### Summary of band gaps for crystals that contain zinc

The band gaps of 7 crystals that contain zinc were calculated with GPAW 26.7.0 at the revPBE level and are collected in the table. The geometries used here come from an earlier relaxation with PBEsol. Note on the columns: the mean atomic mass is taken from the formula, not calculated.

```
crystal   structure  band gap (eV)  mean atomic mass (u)
Mg3ZnF8        Cmmm            5.8                    24
ZnCd3F8        Cmmm            3.0                    46
Zn2CdO3          Cm            0.3                    49
Zn6SeS5       P-4m2            2.1                    53
Zn4TeSe3      P-43m            1.3                    78
ZnPbSeS         R3m            0.0                    96
ZnCd2Pt      P4/mmm            0.0                   121
```

Crystals with a higher mean atomic mass tend to have a smaller band gap. The tendency does not hold for Zn6SeS5 against Zn2CdO3: the mean atomic mass is higher for Zn6SeS5 (53 u against 49 u), whereas its band gap is larger (2.1 eV against 0.3 eV).